We calculated the volume per atom, minimum optical phonon frequency and maximum zone-centre phonon frequency without LO shift of 12 crystals of four elements with PET-MAD-S 1.6, using UPET 0.3.1, and collect the values below.

| crystal | structure | volume per atom (Å³) | min. optical phonon at Γ (cm⁻¹) | max. phonon at Γ, no LO shift (cm⁻¹) |
|---|---|---|---|---|
| Cd2HgSeS2 | P3m1 | 26.76 | 19 | 285.9 |
| Ag2AuAsCl6 | Fm-3m | 25.07 | -116 | 313.4 |
| Ga2Tl2SeS3 | Pm | 24.25 | 43 | 338.5 |
| Ge4P2IBr | Cm | 23.59 | -108 | 282.1 |
| HfZnAu2S4 | I-42m | 22.19 | -51 | 371.8 |
| CaZn2AsP | P2/m | 21.58 | -44 | 286.7 |
| MgCu5Se3S3 | P3m1 | 19.49 | 28 | 379.2 |
| MgCuPCl | I-4m2 | 18.23 | 17 | 405.5 |
| Hf2TaVSi4 | Pmmm | 15.91 | -104 | 380.2 |
| HfVMoSi6 | P2 | 13.84 | 135 | 423.2 |
| AlGa2AsN4 | Pm | 11.82 | 121 | 877.2 |
| Sc2AlInN4 | C2/m | 10.87 | 168 | 688.9 |

At the top of the volume per atom range stands Cd2HgSeS2 with 26.76 Å³. At the bottom stands Sc2AlInN4 with 10.87 Å³. Crystals with a larger volume per atom mostly have a lower maximum zone-centre phonon frequency without LO shift. An exception appears between Ag2AuAsCl6 (volume per atom 25.07 Å³, maximum zone-centre phonon frequency without LO shift 313.4 cm⁻¹) and Ge4P2IBr (volume per atom 23.59 Å³, maximum zone-centre phonon frequency without LO shift 282.1 cm⁻¹). The volume per atom is larger for Ag2AuAsCl6, but its maximum zone-centre phonon frequency without LO shift is higher. Another exception appears for Ga2Tl2SeS3 and CaZn2AsP. The volume per atom of Ga2Tl2SeS3 is larger (24.25 Å³ against 21.58 Å³), while its maximum zone-centre phonon frequency without LO shift of 338.5 cm⁻¹ is higher than the 286.7 cm⁻¹ of CaZn2AsP. The 4 crystals that contain sulfur have a mean volume per atom of 23.17 Å³, the others one of 17.61 Å³. A negative value in the phonon table marks an imaginary frequency. The structure with that frequency is not stable in this form.